**Results for films with (10-10) faces that contain copper: mean nearest-neighbour distance, work function and density of states near the Fermi level**

For 15 films with (10-10) faces that contain copper, the mean nearest-neighbour distance, work function and density of states near the Fermi level were calculated with PBEsol, using VASP, and are summarised in the table.

| crystal | crystal structure | film | mean nearest-neighbour distance (Å) | work function (eV) | DOS within 0.2 eV of the Fermi level (states/eV per atom) |
|---|---|---|---|---|---|
| CuAu2Sn(10-10) | – | 8 Å, Cu at the surface | 2.59 | 4.9 | 0.29 |
| Cu5Pt(10-10) | P-3m1 | 9.1 Å | 2.48 | 4.8 | 0.39 |
| Cu5W(10-10) | P6_322 | 11.6 Å | 2.49 | 4.3 | 0.81 |
| TaCu(10-10) | R-3m | 6.4 Å | 2.60 | 4.7 | 0.95 |
| Al2NiCu2Sn(10-10) | – | 7 Å, Sn at the surface | 2.47 | 4.4 | 0.30 |
| GaCuAuSn(10-10) | – | 7 Å, Ga at the surface | 2.56 | 4.3 | 0.39 |
| AlCu(10-10) | – | 7 Å, Cu at the surface | 2.47 | 4.3 | 0.29 |
| Al2InNiCu2(10-10) | – | 7 Å, In at the surface | 2.47 | 4.4 | 0.38 |
| Al9Cu7Ru2(10-10) | – | 7 Å, Ru at the surface | 2.46 | 4.3 | 0.44 |
| CuAuSb2(10-10) | P-3m1 | 7.4 Å | 2.62 | 4.3 | 0.28 |
| CuSn(10-10) | – | 7 Å, Sn at the surface | 2.55 | 4.3 | 0.52 |
| Mg2Zn3CuO6(10-10) | – | 10 Å, Cu at the surface | 1.98 | 5.8 | 0.38 |
| CoCu(10-10) | P-3m1 | 4.3 Å | 2.42 | 4.9 | 0.89 |
| Cu2AuSn(10-10) | – | 7 Å, Au at the surface | 2.52 | 4.9 | 0.45 |
| Al3NiCu2(10-10) | – | 7 Å, Al at the surface | 2.46 | 4.4 | 0.40 |

No consistent tendency linking the density of states near the Fermi level to the work function is observed in the table.